A computational survey of minimum direct gap and effective hole mass in crystals that contain selenium

We report the minimum direct gap and effective hole mass of 15 crystals that contain selenium, calculated at the r2SCAN+D3(BJ) level with GPAW 26.7.0. The mean atomic mass is not a calculated quantity but follows directly from the chemical formula.

```
crystal       structure  mean atomic mass (u)  minimum direct gap (eV)  hole mass (mₑ)
CuSbP2Se6            C2                  72.1                      1.2            0.65
Hf3Se2S4            P-1                  91.3                      1.7            0.74
MoSeS              C2/m                  69.0                      1.6            0.84
Mo4Te3SeS4           Pm                  81.2                      1.2            1.19
Al2TeSe          P6_3mc                  65.1                      1.9            0.43
BiSbTe2Se        P2_1/m                 133.0                      0.4            0.14
SnSe2              Ibam                  92.2                      1.9            0.55
MoTeSe             C2/m                 100.8                      1.2            1.17
In4Te2SeS            Cm                 103.2                      0.6            0.21
Ga2InTeSe2           Cm                  90.0                      0.9            0.26
TiSnSeS3           P3m1                  57.0                      0.4            0.50
Sb4Se3S3         P2_1/m                  82.0                      1.2            0.82
Ga3In3Te2Se4         Cm                  93.7                      0.9            0.27
In8Te4Se3S         P3m1                 106.1                      0.4            0.16
GaIn3TeSe3           Pm                  97.3                      0.7            0.22
```

Across the table, the effective hole mass spans from 0.14 mₑ in BiSbTe2Se up to 1.19 mₑ in Mo4Te3SeS4. In broad terms, the effective hole mass tends to be larger where the minimum direct gap is larger.

Al2TeSe and Mo4Te3SeS4 run counter to this tendency. The minimum direct gap of Al2TeSe (1.9 eV) exceeds that of Mo4Te3SeS4 (1.2 eV), whereas the effective hole mass of Al2TeSe (0.43 mₑ) is smaller than that of Mo4Te3SeS4 (1.19 mₑ). A mean effective hole mass of 1.07 mₑ is obtained for the 3 crystals that contain molybdenum, as opposed to 0.41 mₑ for the rest of the set.